For 8 single layers, the effective electron mass and minimum direct gap were calculated with rev-vdW-DF2 using CP2K 2026.2. The results are collected in the following table. The geometries were not relaxed in these calculations but taken from an earlier relaxation with PBE+D3(BJ).

| crystal | electron mass (mₑ) | minimum direct gap (eV) |
|---|---|---|
| ZrHfN2Cl2 | 0.6 | 2.3 |
| WMoTeSe3 | 0.5 | 1.4 |
| Hf2TiS6 | 0.5 | 0.6 |
| ZrSeS | 0.4 | 1.2 |
| PtS2 | 0.4 | 1.9 |
| WS2 | 0.3 | 1.9 |
| HfSe2 | 0.3 | 1.5 |
| Zn2PI | 0.2 | 1.1 |

Within this set, the minimum direct gap shows no evident dependence on the effective electron mass.